For 8 crystals of space group I4/mmm that contain oxygen, the formation energy, density and mean nearest-neighbour distance were calculated with PBEsol using VASP, and the values are given below. It should be kept in mind that the mean atomic mass is given by the formula alone.

| crystal | mean atomic mass (u) | formation energy (eV/atom) | density (g/cm³) | mean nearest-neighbour distance (Å) |
|---|---|---|---|---|
| HfTa3O8 | 71 | −2.717 | 11.47 | 2.146 |
| Sn5S4O | 74 | −0.493 | 5.54 | 2.669 |
| Hf2TiN2O | 75 | −2.123 | 11.52 | 2.174 |
| Sr3Rh2O7 | 48 | −1.921 | 6.26 | 2.106 |
| Sr2Zr2Ni3O8 | 44 | −1.986 | 5.84 | 2.057 |
| La4Ni3O10 | 52 | −2.488 | 7.48 | 2.065 |
| Li3AsO4 | 20 | −1.789 | 3.99 | 1.899 |
| La2Cu2PbO6 | 64 | −2.002 | 8.03 | 2.122 |

For Sn5S4O a mean nearest-neighbour distance of 2.669 Å was obtained, the largest in the set, and for Li3AsO4 one of 1.899 Å, the smallest. A tendency is seen for the mean nearest-neighbour distance to rise with the mean atomic mass: a higher mean atomic mass mostly goes with a larger mean nearest-neighbour distance. An exception is found in Hf2TiN2O and Sn5S4O: the mean atomic mass of Hf2TiN2O is higher (75 u against 74 u), yet its mean nearest-neighbour distance is smaller (2.174 Å against 2.669 Å).